For 11 crystals that contain silicon, we calculated the mean nearest-neighbour distance, Debye temperature and bulk modulus with r2SCAN, using VASP, and collect the results in the following table.

| crystal | mean nearest-neighbour distance (Å) | elastic Debye temperature (K) | bulk modulus (GPa) |
|---|---|---|---|
| Ba2Si (antifluorite) | 3.4783 | 166.1 | 22.7 |
| ZrSi (rock salt) | 2.7015 | 388.9 | 116.1 |
| NbCoSi (half-Heusler) | 2.4228 | 563.1 | 206.9 |
| AlIn2Si3C3N3 (P31m) | 1.8792 | 720.6 | 189.6 |
| Ge2SiN4 (spinel) | 1.8498 | 943.8 | 275.4 |
| SiS2 (I-42d) | 2.1359 | 363.5 | 30.4 |
| SiC3 (Imm2) | 1.6273 | 1495.5 | 288.4 |
| Be2SiGeAs3P (P1) | 2.2391 | 484.9 | 84.2 |
| PdSi (CsCl type) | 2.6300 | 249.7 | 166.3 |
| Ca6Si2SO (C2/m) | 2.5471 | 372.0 | 51.1 |
| MnSi2 (P4/mmm) | 2.3310 | 673.7 | 185.3 |

Looking down the table, one sees that the Debye temperature mostly runs opposite to the mean nearest-neighbour distance: crystals with a larger mean nearest-neighbour distance usually have a lower Debye temperature. A comparison of NbCoSi with SiS2 runs against this tendency: NbCoSi has a larger mean nearest-neighbour distance (2.4228 Å against 2.1359 Å), and yet its Debye temperature, 563.1 K, is higher than the 363.5 K of SiS2. The mean nearest-neighbour distance ranges from 1.6273 Å for SiC3 to 3.4783 Å for Ba2Si.